# Crystals that contain gallium: minimum optical phonon frequency, mean nearest-neighbour distance, elastic constant C12 and elastic constant C11

For 19 crystals that contain gallium we calculated the minimum optical phonon frequency, mean nearest-neighbour distance, elastic constant C12 and elastic constant C11 with SevenNet-l3i5, using SevenNet, and the results are collected in the following table.

\begin{tabular}{lrrrrr}
\hline
crystal & structure & min. optical phonon at Γ (cm⁻¹) & mean nearest-neighbour distance (Å) & C12 (GPa) & C11 (GPa) \\
\hline
Sr3Ga & Fm-3m & 39.8 & 3.650 & 16.32 & 15.58 \\
GaFe6Sn & P-6m2 & 76.7 & 2.526 & 112.74 & 189.77 \\
GaIn2Sb3 & P3m1 & 27.6 & 2.789 & 26.95 & 56.63 \\
Mg4Ga2O7 & P6\_3/mmc & 32.8 & 1.977 & 128.68 & 201.13 \\
GaNiCuPd & F-43m & 145.8 & 2.571 & 169.11 & 165.86 \\
YGaN2 & P3m1 & 113.1 & 2.040 & 85.68 & 172.40 \\
Al3Ga3SbAs5 & P3m1 & 36.0 & 2.504 & 38.53 & 98.64 \\
Mg2GaInO5 & P6\_3/mmc & 45.0 & 1.997 & 108.17 & 201.03 \\
Y3GaInN5 & R3m & 70.3 & 2.359 & 155.29 & 288.00 \\
AlGaHg2O4 & P-3m1 & -25.3 & 2.086 & 99.03 & 227.49 \\
Al2Ga3AsP4 & R3m & 49.5 & 2.385 & 51.11 & 135.11 \\
AlGaFePd & P4mm & 104.1 & 2.519 & 168.52 & 262.05 \\
Ga2Ru & P4/mmm & 94.2 & 2.555 & 44.55 & 228.72 \\
Al5GaAs5P & P3m1 & 39.7 & 2.617 & 58.69 & 96.90 \\
AlGaSbAs & R3m & 59.7 & 2.529 & 36.83 & 88.92 \\
Ga3SbAs2 & P3m1 & 47.8 & 2.512 & 36.87 & 90.71 \\
GaPd3BiS2 & R-3m & -53.2 & 2.526 & 40.90 & 70.46 \\
AlGaCoPd & P4mm & 66.8 & 2.531 & 151.24 & 223.37 \\
Al2GaAsN4 & P-42m & 114.9 & 1.951 & 123.14 & 199.07 \\
\hline
\end{tabular}

The elastic constant C11 and the elastic constant C12 mostly rise together here. The tendency does not hold everywhere. Compare Ga2Ru and GaNiCuPd: the elastic constant C11 is 228.72 GPa for Ga2Ru and 165.86 GPa for GaNiCuPd, while the elastic constant C12 is 44.55 GPa for Ga2Ru and 169.11 GPa for GaNiCuPd, so the elastic constant C12 of Ga2Ru is lower. Imaginary phonon frequencies are listed in the table as negative numbers. Where one appears, the structure is not stable in this form.